**Results for crystals of space group Cmmm: densities of states near the Fermi level**

For 7 crystals of space group Cmmm, the densities of states near the Fermi level were calculated with AM05 using SIESTA, and the results are given below. The crystal structures had been relaxed with PBE before these calculations. The column for mean atomic mass was derived from the chemical formula, not calculated.

```
crystal   DOS within 0.2 eV of the Fermi level (states/eV per atom)  mean atomic mass (u)
CoNiPdPt                                                      1.274                104.78
FeNiPdPt                                                      1.049                104.01
CrNiPdPt                                                      1.267                103.05
Zr2Ag                                                         1.512                 96.77
TiSi                                                          0.598                 37.98
NbVO4                                                         0.615                 34.64
TiVO4                                                         0.495                 27.13
```

The calculated density of states near the Fermi level was highest for Zr2Ag (1.512 states/eV per atom) and lowest for TiVO4 (0.495 states/eV per atom). A higher mean atomic mass generally went together with a higher density of states near the Fermi level. FeNiPdPt was an exception when compared with Zr2Ag. Its mean atomic mass was higher, 104.01 u against 96.77 u, and yet its density of states near the Fermi level was lower, 1.049 states/eV per atom against 1.512 states/eV per atom. The mean density of states near the Fermi level was 1.197 states/eV per atom for the 3 crystals that contain palladium, and 0.805 states/eV per atom for the rest. Whether each of these crystals can actually be made was not shown by the calculations. Some of them exist only on paper.